Listed below are the minimum direct gaps of 7 crystals with the rock-salt structure, as calculated with PBE+SOC in GPAW 26.7.0. All structures were first relaxed with r2SCAN, and these relaxed structures were used here. The column for mean atomic mass comes straight from the formula of each crystal, not from the calculations.

| crystal | minimum direct gap (eV) | mean atomic mass (u) |
|---|---|---|
| BaTe | 1.66 | 132 |
| BaSe | 2.00 | 108 |
| BaS | 2.20 | 85 |
| CsF | 5.75 | 76 |
| KF | 6.24 | 29 |
| NaF | 6.49 | 21 |
| LiF | 9.38 | 13 |

The largest minimum direct gap in the table belongs to LiF, at 9.38 eV, and the smallest to BaTe, at 1.66 eV. Without a single exception, ranking the crystals by mean atomic mass gives the opposite sequence to ranking them by minimum direct gap. Of the entries, 4 contain fluorine. Their mean minimum direct gap is 6.96 eV, while the remaining crystals average 1.95 eV. In the series BaS 2.20 eV, BaSe 2.00 eV, BaTe 1.66 eV, only one element changes, moving down its group, and the minimum direct gap falls step by step.